The elastic constant C13, elastic constant C11 and elastic constant C44 of crystals of space group I4/mmm

Using LAMMPS and MEAM, we obtained the elastic constant C13, elastic constant C11 and elastic constant C44 of 12 crystals of space group I4/mmm, listed in the table that follows.

```
crystal  C13 (GPa)  C11 (GPa)  C44 (GPa)
Ni8W        196.16      391.0        142
Pd8Mo       187.92      302.8         81
AlPd8       172.86      277.0         66
FeCo8       164.79      336.6        112
Ni5Pd3      156.79      303.1        100
Ni2Pd       154.75      309.9        103
Fe4Ni       151.25      205.1        111
Fe2Ni       149.73      271.9         86
MnNi4       142.38      304.9        101
V3Ni2       136.70      275.8         70
CoCu2       136.50      254.5         79
Al3Fe4       99.71      132.3         67
```

Broadly, where the elastic constant C11 is higher, the elastic constant C13 is higher too. One departure concerns Ni2Pd and Pd8Mo. With 309.9 GPa, Ni2Pd has a higher elastic constant C11 than Pd8Mo with 302.8 GPa, but its elastic constant C13 is lower: 154.75 GPa compared with 187.92 GPa.